### Calculated distance to the site's neighbours and change in volume per atom of point defects in crystals that contain gallium

In this example we computed the distance to the site's neighbours and change in volume per atom of 12 point defects in crystals that contain gallium. Every calculation used MACE-MPA-0 and was run in MACE 0.3.16.

<table>
<tr><th>crystal</th><th>crystal structure</th><th>defect</th><th>mean distance to neighbours (Å)</th><th>change in volume (%)</th></tr>
<tr><td>AlGa2N3</td><td>Cm</td><td>25% Mg</td><td>2.059</td><td>1.4</td></tr>
<tr><td>GaN</td><td>wurtzite</td><td>Sn-doped, cell of 36 atoms</td><td>2.074</td><td>1.9</td></tr>
<tr><td>AlGaO3</td><td>R3c</td><td>8.33% F</td><td>2.163</td><td>2.6</td></tr>
<tr><td>AlGaIn2O6</td><td>P-6m2</td><td>16.7% Mg</td><td>2.163</td><td>−1.4</td></tr>
<tr><td>GaB4P5</td><td>Cm</td><td>Te-doped, cell of 30 atoms</td><td>2.236</td><td>3.3</td></tr>
<tr><td>GaBP2</td><td>R3m</td><td>S-doped, +1.6% biaxial strain in the (0001) plane, cell of 28 atoms</td><td>2.443</td><td>−0.3</td></tr>
<tr><td>Ga2InAs3</td><td>R3</td><td>Ti-doped, cell of 24 atoms</td><td>2.491</td><td>−1.5</td></tr>
<tr><td>AlGa3Sb4</td><td>P3m1</td><td>Se-doped, cell of 32 atoms</td><td>2.656</td><td>−0.6</td></tr>
<tr><td>GaCuSe2</td><td>I-42d</td><td>Bi-doped, cell of 32 atoms</td><td>2.661</td><td>2.0</td></tr>
<tr><td>GaInP2</td><td>R3m</td><td>25% Pb, +1.5% biaxial strain in the (0001) plane</td><td>2.675</td><td>2.3</td></tr>
<tr><td>AlGaBi2</td><td>Cm</td><td>Sb-doped, cell of 24 atoms</td><td>2.709</td><td>−0.8</td></tr>
<tr><td>Ga</td><td>Cmce</td><td>Cd-doped, cell of 32 atoms</td><td>2.843</td><td>1.0</td></tr>
</table>

Sorting the crystals by change in volume per atom did not put the distance to the site's neighbours in any clear order. The change in volume per atom was largest for Te-doped GaB4P5 at 3.3 % and smallest for Ti-doped Ga2InAs3 at −1.5 %.